Results for point defects in crystals that contain nitrogen: maximum atomic spin moment and gap between filled and empty levels

Using the unnamed code at the HISS level, the maximum atomic spin moment and gap between filled and empty levels were computed for 8 point defects in crystals that contain nitrogen, and the table below reports them. The geometries entering the workflow had already been relaxed using HSE06, not the method of the property calculations.

| crystal | crystal structure | defect | max. spin moment of an atom (μB) | gap between filled and empty levels (eV) |
|---|---|---|---|---|
| PdN2O6 | – | N vacancy, sheet, cell of 35 atoms | 0.35 | 3.998 |
| ZnN6 | C2 | N vacancy (site 6 of 8), cell of 41 atoms | 0.22 | 3.294 |
| Si2N2O | Cmc2_1 | far pair of Nb dopants, cell of 40 atoms | 0.50 | 2.773 |
| TaNO | C2/m | Ge-doped, cell of 36 atoms | 0.65 | 2.546 |
| MgSiN2 | Pna2_1 | 6.25% Se | 0.09 | 2.152 |
| Si3N4 | P31c | Mg-doped, cell of 28 atoms | 0.62 | 1.995 |
| GaN | zinc blende | Se-doped, cell of 32 atoms | 0.50 | 1.772 |
| ZrZnN2 | P3m1 | Si-doped, cell of 36 atoms | 0.30 | 1.362 |

Looking at the gap between filled and empty levels column, the N vacancy in PdN2O6 stands at the top with 3.998 eV, whereas Si-doped ZrZnN2, at 1.362 eV, has the smallest gap between filled and empty levels of the table. No clear connection between the gap between filled and empty levels and the maximum atomic spin moment can be seen in these results. A mean gap between filled and empty levels of 3.106 eV is found for the 3 crystals that contain oxygen, and one of 2.115 eV for the remaining crystals.